## Calculated substitution energy and maximum gap near the Fermi level for sodium-doped crystals that contain oxygen

Below are the substitution energy and maximum gap near the Fermi level of 11 sodium-doped crystals that contain oxygen. They were calculated with VASP, using r2SCAN.

```
crystal    crystal structure                      defect  substitution energy (eV)  max. gap near the Fermi level (eV)
CaSc2O4                 Cmcm  Na-doped, cell of 42 atoms                     4.894                                 3.4
CaAl2O4               P2_1/m  Na-doped, cell of 28 atoms                     5.052                                 6.0
Ta2O5                   Cmmm  Na-doped, cell of 28 atoms                    12.411                                 1.4
LiNbO2              P6_3/mmc  Na-doped, cell of 32 atoms                     0.888                                 1.8
MgO                rock salt  Na-doped, cell of 32 atoms                     4.926                                 5.7
SrCaTi2O6              I-42m  Na-doped, cell of 40 atoms                     4.777                                 2.6
LiTaO3                   R3c  Na-doped, cell of 40 atoms                     0.689                                 4.2
KLaHf2O6               I-42m  Na-doped, cell of 40 atoms                     0.231                                 4.6
Ag3SO4F                P-43m  Na-doped, cell of 36 atoms                    -3.522                                 1.3
ZnO                 wurtzite  Na-doped, cell of 36 atoms                     1.624                                 1.4
Si2N2O                Cmc2_1  Na-doped, cell of 30 atoms                     9.641                                 3.9
```

At 12.411 eV, Na-doped Ta2O5 showed the highest substitution energy of the table. Na-doped Ag3SO4F showed the lowest substitution energy, at -3.522 eV. The maximum gap near the Fermi level showed no clear dependence on substitution energy across the table. Na-doped CaSc2O4 and Na-doped MgO had nearly the same substitution energy (4.894 eV and 4.926 eV), but their maximum gap near the Fermi level differed clearly (3.4 eV against 5.7 eV).

Only neutral defects were considered, with energies for atoms exchanged with the pure elements.